## Crystals of space group P-3m1, calculated volume per atom, density of states near the Fermi level and formation energy

This table holds calculated values of the volume per atom, density of states near the Fermi level and formation energy for 9 crystals of space group P-3m1. All calculations used PBEsol and were run in GPAW 26.7.0.

```
crystal     volume per atom (Å³)  DOS within 0.2 eV of the Fermi level (states/eV per atom)  formation energy (eV/atom)
RhIr                       13.90                                                        1.4                       0.060
Ti3Be2Ga                   13.39                                                        0.8                      -0.218
Sr2NbAsTe6                 30.61                                                        0.5                      -0.572
GaIn2Se3                   23.03                                                        0.4                      -0.429
HfTa2N3                    10.78                                                        0.4                      -1.337
MnZnSe2                    18.67                                                        0.3                      -0.310
InAg3                      18.14                                                        0.3                       0.028
Al3Ni2                     13.54                                                        0.3                      -0.621
Be2PbS3                    15.91                                                        0.1                      -0.484
```

Of all entries, Sr2NbAsTe6 has the largest volume per atom (30.61 Å³), while HfTa2N3 has the smallest (10.78 Å³). Sorting by the formation energy does not put the volume per atom in any recognisable order here.